This page collects calculated ionisation energy, band gap and electron affinity for 14 films with (110) faces. The calculations used HSE06@PBE in GPAW. All calculations start from structures relaxed with PBEsol.

\begin{tabular}{lrrrrr}
\hline
crystal & crystal structure & film & ionisation energy (eV) & band gap (eV) & electron affinity (eV) \\
\hline
Si3Ge2C3(110) & Fmm2 & 9.5 Å & 5.0 & 0.4 & 4.56 \\
GaSb(110) & zinc blende & 4.3 Å & 5.1 & 1.5 & 3.58 \\
GaAlN2(110) & P4/mmm & 16.6 Å & 5.1 & 2.0 & 3.11 \\
LiAsSe2(110) & C2/m & 16.2 Å & 5.3 & 0.5 & 4.76 \\
AlSb(110) & zinc blende & 4.4 Å & 5.5 & 2.0 & 3.48 \\
GaAgTe2(110) & I-42d & 6.7 Å & 5.7 & 1.4 & 4.29 \\
CdSe(110) & zinc blende & 6.5 Å & 6.2 & 2.3 & 3.89 \\
BC2N(110) & P222\_1 & 5.1 Å & 6.3 & 2.5 & 3.83 \\
GaAgSe2(110) & I-42d & 6.3 Å & 6.4 & 2.2 & 4.18 \\
RbCl(110) & CsCl type & 16.5 Å & 6.5 & 5.6 & 0.91 \\
GeSe2(110) & I-42d & 8.2 Å & 6.7 & 2.4 & 4.30 \\
ZnS(110) & zinc blende & 5.7 Å & 6.8 & 3.4 & 3.37 \\
Cs2SnCl6(110) & Fm-3m & 14.6 Å & 8.2 & 4.0 & 4.17 \\
SrF2(110) & – & 8 Å, Sr at the surface & 8.4 & 7.6 & 0.82 \\
\hline
\end{tabular}

Crystals with a higher ionisation energy mostly have a larger band gap as well. The tendency does not hold for GaAgTe2(110) compared with GaAlN2(110). GaAgTe2(110) has the higher ionisation energy, 5.7 eV against 5.1 eV. Its band gap of 1.4 eV is still smaller than the 2.0 eV of GaAlN2(110). The tendency also fails for ZnS(110) and RbCl(110). ZnS(110) has a higher ionisation energy than RbCl(110) (6.8 eV vs. 6.5 eV). Its band gap, however, is smaller than that of RbCl(110) (3.4 eV vs. 5.6 eV). SrF2(110) has the largest band gap here (7.6 eV). Si3Ge2C3(110) has the smallest (0.4 eV). GaAgSe2(110) and RbCl(110) have nearly the same ionisation energy, 6.4 eV and 6.5 eV. Their band gap differs clearly: 2.2 eV against 5.6 eV.